# Crystals of space group P-6m2 that contain sulfur and their lattice parameter a and density

Listed here are 7 crystals of space group P-6m2 that contain sulfur with their lattice parameter a and density. The values come from calculations with LDA, run in CP2K 2026.2. Unlike the other columns, the mean atomic mass requires no calculation beyond the formula.

<table>
<tr><th>crystal</th><th>a (Å)</th><th>mean atomic mass (u)</th><th>density (g/cm³)</th></tr>
<tr><td>CdZnS2</td><td>4.1689</td><td>60.5</td><td>4.751</td></tr>
<tr><td>MoSnTe2S2</td><td>3.5494</td><td>89.0</td><td>6.560</td></tr>
<tr><td>V2SiP2S2</td><td>3.4949</td><td>36.6</td><td>3.899</td></tr>
<tr><td>Zr4SeC2S</td><td>3.3882</td><td>62.5</td><td>6.844</td></tr>
<tr><td>ZrMoS4</td><td>3.3039</td><td>52.6</td><td>4.663</td></tr>
<tr><td>GaBS2</td><td>3.2418</td><td>36.2</td><td>3.654</td></tr>
<tr><td>V2SiS2N2</td><td>2.9731</td><td>31.7</td><td>4.740</td></tr>
</table>

Crystals with a higher density tend to have a higher mean atomic mass as well. V2SiS2N2 runs against this tendency: its density of 4.740 g/cm³ is higher than that of V2SiP2S2 (3.899 g/cm³), yet its mean atomic mass, 31.7 u, is lower than the 36.6 u of V2SiP2S2. The lower density of V2SiP2S2 compared with V2SiS2N2, despite its heavier atoms, comes from the volume per atom, which is 15.579 Å³ for V2SiP2S2 and 11.115 Å³ for V2SiS2N2. Since density is the mean atomic mass divided by this volume, the volume difference decides the result. Zr4SeC2S shows the highest density in the table (6.844 g/cm³), while GaBS2 shows the lowest (3.654 g/cm³).